The elastic constant C13, elastic constant C44 and minimum optical phonon frequency shown below were not measured but calculated, with MACE-MPA-0 in MACE 0.3.16, for 9 crystals that contain aluminium.

| crystal | C13 (GPa) | C44 (GPa) | min. optical phonon at Γ (cm⁻¹) |
|---|---|---|---|
| MgAl3GaCuO8 (R3m) | 99 | 65 | 149.2 |
| HfTa2NbAl2Co6 (P3m1) | 126 | 42 | 49.8 |
| AlP (wurtzite) | 51 | 36 | 108.8 |
| TaAl2Ir (I-4m2) | 183 | 59 | 87.5 |
| AlIn3SbP3 (R3m) | 40 | 24 | 57.8 |
| Al4NiHg (R-3m) | 55 | 36 | 76.7 |
| Al4CuIr (P4/mmm) | 73 | 51 | 92.6 |
| Al5GaAg6O12 (P-31m) | 68 | 31 | 60.8 |
| Mn2Al (I4/mmm) | 127 | 126 | 156.4 |

Reading down the column, we find that the elastic constant C44 is highest for Mn2Al, at 126 GPa, and lowest for AlIn3SbP3, at 24 GPa. As a rule of thumb for this table, a higher elastic constant C13 mostly comes with a higher elastic constant C44, even if not every pair of crystals follows it. We should not expect the rule to hold for every pair. For Al5GaAg6O12 and AlP, the elastic constant C13 values are 68 GPa and 51 GPa, so Al5GaAg6O12 has the higher one, but the elastic constant C44 values are 31 GPa and 36 GPa, and the elastic constant C44 of Al5GaAg6O12 is lower. HfTa2NbAl2Co6 and Mn2Al are close in elastic constant C13, at 126 GPa and 127 GPa, but they differ clearly in elastic constant C44, which is 42 GPa for HfTa2NbAl2Co6 and 126 GPa for Mn2Al.